## Table of maximum gap near the Fermi level and maximum atomic spin moment for point defects in crystals that contain zirconium

The maximum gap near the Fermi level and maximum atomic spin moment of 8 point defects in crystals that contain zirconium were calculated with HSEsol, using VASP, and are collected in the table. Structural relaxation had been carried out beforehand with PBE.

| crystal | crystal structure | defect | max. gap near the Fermi level (eV) | max. spin moment of an atom (μB) |
|---|---|---|---|---|
| Zr3N4 | Fd-3m | Zr vacancy (4-fold site), cell of 27 atoms | 0.403 | 0.499 |
| ZrTiPb2O6 | Pmm2 | N-doped, cell of 30 atoms | 1.439 | 0.541 |
| ZrHf2S6 | – | S vacancy (next to 2 Hf and 1 Zr), sheet, cell of 26 atoms | 1.855 | 0.205 |
| Zr2BrN2Cl | – | Bi-doped, sheet, cell of 24 atoms | 2.159 | 0.121 |
| ZrO2 | P4_2/nmc | Nb-doped, cell of 24 atoms | 3.278 | 0.769 |
| Zr3HfO8 | I-42m | 16.7% Bi | 3.566 | 0.146 |
| ZrHfSi2O8 | I-4m2 | Si vacancy (site 2 of 2), cell of 35 atoms | 3.633 | 0.792 |
| ZrHfO4 | P2_1 | Sc-doped, cell of 24 atoms | 4.447 | 0.192 |

- At 0.792 μB, the maximum atomic spin moment of the Si vacancy in ZrHfSi2O8 is the largest in the table. That of Bi-doped Zr2BrN2Cl, 0.121 μB, is the smallest.
- The maximum gap near the Fermi level and the maximum atomic spin moment appear unrelated for these crystals.
- A similar maximum gap near the Fermi level need not mean a similar maximum atomic spin moment: Zr3HfO8 with 16.7% Bi and the Si vacancy in ZrHfSi2O8 have maximum gaps near the Fermi level of 3.566 eV and 3.633 eV but maximum atomic spin moments of 0.146 μB and 0.792 μB.